Given below are minimum direct gap and effective hole mass of 16 crystals of space group I-4m2, as calculated with PBEsol using GPAW 26.7.0. The mean atomic mass is given by the chemical formula alone and was not calculated.

```
crystal,mean atomic mass (u),minimum direct gap (eV),hole mass (mₑ)
ZrGeO4,38,3.350,5.170
Sc2AlN3,26,2.333,4.279
TaAlO4,45,2.478,2.471
Mg3TeSe2,60,2.047,0.745
RbScH4,22,2.117,0.735
Lu2H2C,73,1.399,0.473
MgZn2SeS2,50,1.935,0.409
Zn2PbSeS2,80,1.268,0.380
Mg2HgSe2S,73,1.075,0.348
Al2BP3,26,0.892,0.330
Al2InP3,44,1.686,0.287
Al3Sb2As,67,0.913,0.184
KLiHgTe2,100,0.585,0.163
Al2GaSbAs2,66,0.915,0.152
Cd3Te2S,104,0.522,0.151
SiGe2,58,0.429,0.108
```

ZrGeO4 has the largest minimum direct gap in the table, at 3.350 eV. SiGe2 has the smallest, at 0.429 eV. A tendency is seen: as the effective hole mass rises, the minimum direct gap mostly rises with it. Against this trend, the minimum direct gap of Zn2PbSeS2 (1.268 eV) is smaller than that of Al2InP3 (1.686 eV), even though the effective hole mass of Zn2PbSeS2 (0.380 mₑ) is larger than that of Al2InP3 (0.287 mₑ).